### Calculated surface energy, density of states near the Fermi level, work function and mean nearest-neighbour distance for films with (10-10) faces

This entry records surface energy, density of states near the Fermi level, work function and mean nearest-neighbour distance of 17 films with (10-10) faces. The values were calculated with r2SCAN, using VASP.

| crystal | crystal structure | film | surface energy (J/m²) | DOS within 0.2 eV of the Fermi level (states/eV per atom) | work function (eV) | mean nearest-neighbour distance (Å) |
|---|---|---|---|---|---|---|
| InAuO2(10-10) | R-3m | 5.7 Å | 1.4 | 0.624 | 5.87 | 2.02 |
| Ir(10-10) | hcp | 14.1 Å | 2.4 | 1.264 | 5.51 | 2.68 |
| AlInAs2(10-10) | P-3m1 | 13.3 Å | 0.6 | 0.397 | 5.25 | 2.61 |
| MgAl2AgAu2(10-10) | P-3m1 | 11.6 Å | 1.2 | 0.280 | 4.73 | 2.64 |
| Pd2As(10-10) | P-62m | 5.8 Å | 1.0 | 0.326 | 4.70 | 2.51 |
| TaN(10-10) | P-62m | 12.0 Å | 2.9 | 0.324 | 4.58 | 2.08 |
| PtSn(10-10) | NiAs type | 3.6 Å | 1.0 | 0.502 | 4.51 | 2.65 |
| VMoN2(10-10) | P-3m1 | 7.2 Å | 2.3 | 0.633 | 4.43 | 2.02 |
| WB2(10-10) | P6_3/mmc | 7.6 Å | 3.4 | 0.275 | 4.31 | 1.89 |
| HfReSi(10-10) | P-62m | 12.0 Å | 3.0 | 0.432 | 4.26 | 2.56 |
| Ta2NbC3(10-10) | P-3m1 | 10.9 Å | 3.4 | 0.356 | 4.22 | 2.12 |
| HfAlNi(10-10) | P-62m | 11.8 Å | 2.4 | 0.521 | 3.96 | 2.52 |
| Ta2C(10-10) | CdI2 type | 8.0 Å | 3.8 | 0.757 | 3.75 | 2.15 |
| ScAgGe(10-10) | P-62m | 7.9 Å | 1.4 | 0.513 | 3.72 | 2.68 |
| NbN(10-10) | NiAs type | 7.7 Å | 2.4 | 0.427 | 3.62 | 2.16 |
| CaAs(10-10) | P-62m | 11.3 Å | 1.0 | 0.235 | 3.21 | 2.80 |
| LaInPt(10-10) | P-62m | 19.8 Å | 1.1 | 0.738 | 2.88 | 2.92 |

At the top of the range in density of states near the Fermi level stood Ir(10-10) with 1.264 states/eV per atom, and at the bottom CaAs(10-10) with 0.235 states/eV per atom. The data gave no sign of a clear link between surface energy and density of states near the Fermi level. Crystals that contain arsenic, 3 in all, averaged 0.319 states/eV per atom in density of states near the Fermi level, against 0.546 states/eV per atom for the remaining ones.